Calculated volume per atom and shear modulus for crystals that contain zinc

We calculated the volume per atom and shear modulus of 10 crystals that contain zinc with SevenNet-l3i5, using SevenNet 0.13.0. The results are collected in the table.

| crystal | structure | volume per atom (Å³) | shear modulus (GPa) |
|---|---|---|---|
| Zn2Al2GaInO8 | C2/m | 10.878 | 77 |
| Zn3TeO6 | R3 | 11.252 | 35 |
| MgZnSnO4 | Imma | 11.855 | 52 |
| MgSc4ZnO8 | F-43m | 12.224 | 68 |
| MgZnPd | Imma | 16.654 | 33 |
| Mg3ZnS4 | Pm-3m | 17.650 | 40 |
| Zn3PbS4 | Pm-3m | 19.577 | 31 |
| Zn4TeSeS2 | Pm | 23.390 | 21 |
| Zn2SnTeSe2 | P-3m1 | 23.418 | 19 |
| Na6ZnAlSn | Cm | 28.364 | 4 |

On the whole, the volume per atom tended to be smaller where the shear modulus was higher. MgSc4ZnO8 and Zn3TeO6 went against the tendency. The shear modulus was higher for MgSc4ZnO8 (68 GPa) than for Zn3TeO6 (35 GPa), while the volume per atom of MgSc4ZnO8 (12.224 Å³) was larger than that of Zn3TeO6 (11.252 Å³). The mean volume per atom was 11.552 Å³ among the 4 crystals that contain oxygen and 21.509 Å³ among the rest.